**Calculated mean nearest-neighbour distance and density of crystals that contain copper**

This table collects the mean nearest-neighbour distance and density of 11 crystals that contain copper. The values come from MEAM calculations carried out in LAMMPS 22 Jul 2025. The mean atomic mass is not a computed result. It follows from the chemical formula.

```json
[
  {"crystal": "Zr3Cu (Cu3Au type)", "mean atomic mass (u)": 84, "mean nearest-neighbour distance (Å)": 3.06, "density (g/cm³)": 6.932},
  {"crystal": "ZrCu (R-3m)", "mean atomic mass (u)": 77, "mean nearest-neighbour distance (Å)": 2.84, "density (g/cm³)": 7.096},
  {"crystal": "ZrCu (CsCl type)", "mean atomic mass (u)": 77, "mean nearest-neighbour distance (Å)": 2.82, "density (g/cm³)": 7.427},
  {"crystal": "CuPt (P4mm)", "mean atomic mass (u)": 129, "mean nearest-neighbour distance (Å)": 2.61, "density (g/cm³)": 15.889},
  {"crystal": "Cu3Pd (Cu3Au type)", "mean atomic mass (u)": 74, "mean nearest-neighbour distance (Å)": 2.57, "density (g/cm³)": 10.236},
  {"crystal": "NiCu (WC type)", "mean atomic mass (u)": 61, "mean nearest-neighbour distance (Å)": 2.52, "density (g/cm³)": 8.931},
  {"crystal": "NiCu (P-6m2)", "mean atomic mass (u)": 61, "mean nearest-neighbour distance (Å)": 2.51, "density (g/cm³)": 8.936},
  {"crystal": "NiCu (C2/m)", "mean atomic mass (u)": 61, "mean nearest-neighbour distance (Å)": 2.51, "density (g/cm³)": 8.944},
  {"crystal": "CoCu (C2/m)", "mean atomic mass (u)": 61, "mean nearest-neighbour distance (Å)": 2.51, "density (g/cm³)": 8.739},
  {"crystal": "Co3Cu2 (P3m1)", "mean atomic mass (u)": 61, "mean nearest-neighbour distance (Å)": 2.50, "density (g/cm³)": 8.825},
  {"crystal": "Ni2Cu (I4/mmm)", "mean atomic mass (u)": 60, "mean nearest-neighbour distance (Å)": 2.50, "density (g/cm³)": 8.942}
]
```

Crystals with a larger mean nearest-neighbour distance tend to have a higher mean atomic mass as well. The trend does not hold for ZrCu (R-3m) against CuPt. Although ZrCu (R-3m) has a larger mean nearest-neighbour distance, 2.84 Å compared with 2.61 Å, its mean atomic mass of 77 u is lower than the 129 u of CuPt.